### Comparing densities of states near the Fermi level across crystals that contain tantalum

In this section we compare 8 crystals that contain tantalum. With LDA in FLEUR, we calculate their densities of states near the Fermi level, which the table lists. The crystal structures come from an earlier relaxation with r2SCAN. We obtain the mean atomic mass from the formula, not from the calculations.

```
crystal             DOS within 0.2 eV of the Fermi level (states/eV per atom)  mean atomic mass (u)
TaV2CN2 (Amm2)                                                            0.6                    54
TaNbVN3 (P-6)                                                             0.3                    61
TaO2 (rutile)                                                             0.4                    71
Ti2TaPd3Si3 (Amm2)                                                        0.5                    76
Ta3Al5 (Pmmm)                                                             0.5                    85
TaCo6W (P4/mmm)                                                           1.0                    90
Ta3NbSi4 (Pmmm)                                                           0.4                    94
Hf2Ta3C5 (I4/mmm)                                                         0.3                    96
```

Sorting the crystals by mean atomic mass does not bring the density of states near the Fermi level into any clear order.